Each row gives ionisation energy, band gap and electron affinity for one of 11 single layers. The numbers were calculated with r2SCAN, using GPAW. We did not relax the structures again here. They had already been relaxed with PBEsol.

```
crystal    ionisation energy (eV)  band gap (eV)  electron affinity (eV)
MgTiO3                       5.45           4.02                     1.4
PbS                          4.53           1.96                     2.6
Ga3Se2S                      6.25           2.72                     3.5
AlGaP2S6                     5.26           1.70                     3.6
P                            5.08           0.88                     4.2
Al2PBr                       4.98           0.77                     4.2
NbReMo2S8                    6.07           1.69                     4.4
SbBrO                        6.86           2.06                     4.8
NaGaI4                       6.26           1.28                     5.0
MoO2                         6.94           1.10                     5.8
Ti2SeS3                      6.51           0.66                     5.9
```

MgTiO3 has the largest band gap here (4.02 eV). Ti2SeS3 has the smallest (0.66 eV). The band gap and the electron affinity tend to move in opposite directions.

The tendency does not hold for NaGaI4 compared with Al2PBr. NaGaI4 has the larger band gap, 1.28 eV against 0.77 eV. Its electron affinity of 5.0 eV is still larger than the 4.2 eV of Al2PBr. 3 crystals in the table contain oxygen. Their mean band gap is 2.39 eV, compared with 1.46 eV for the remaining ones.